The density and volume per atom of 17 crystals that contain silver are listed in the table below. All values were calculated at the PBEsol level with Quantum ESPRESSO 7.5.

```
crystal              density (g/cm³)  volume per atom (Å³)
CsRbInAgI6 (F-43m)             4.997                 39.96
AgInTe2 (P-4m2)                5.990                 33.12
Mg4Tl3Ag (Im-3m)               7.768                 21.86
CaZnAg (C2/m)                  5.606                 21.06
Ag2Au6Sn (Imm2)               16.014                 17.47
Ta5Ag3 (C2/m)                 14.734                 17.30
InCuAg2 (P3m1)                 9.674                 16.91
Ag6AuPd (P4/mmm)              12.051                 16.37
Ag2AuPd (Pmm2)                13.357                 16.13
AlAg (CsCl type)               6.944                 16.12
AgRe2 (Fmmm)                  17.142                 15.51
Al9CuAgIr (P4mm)               5.567                 15.08
Ag2GeO3 (Cmc2_1)               6.647                 14.00
Ni4CuAgSb2 (P4/mmm)            9.942                 13.56
AgReO4 (I4_1/a)                7.345                 13.49
Cu2AgRh (P2/m)                10.508                 13.35
Ni2CuAg (Heusler)              9.811                 12.22
```

No clear relation between the volume per atom and the density is apparent in this table. In g/cm³, the density equals the mean atomic mass, expressed in u, over the volume per atom, expressed in Å³, times 1.6605. The volume per atom of Ag2AuPd and AlAg is almost the same (16.13 Å³ and 16.12 Å³), but their density differs clearly (13.357 g/cm³ and 6.944 g/cm³). The largest volume per atom in the table is found for CsRbInAgI6 (39.96 Å³), and the smallest for Ni2CuAg (12.22 Å³). The 3 crystals that contain indium have a mean volume per atom of 30.00 Å³, compared with 15.97 Å³ for the others.

Whether all of these crystals can actually be prepared is not shown by calculations of this type, and some of them exist only as theoretical structures.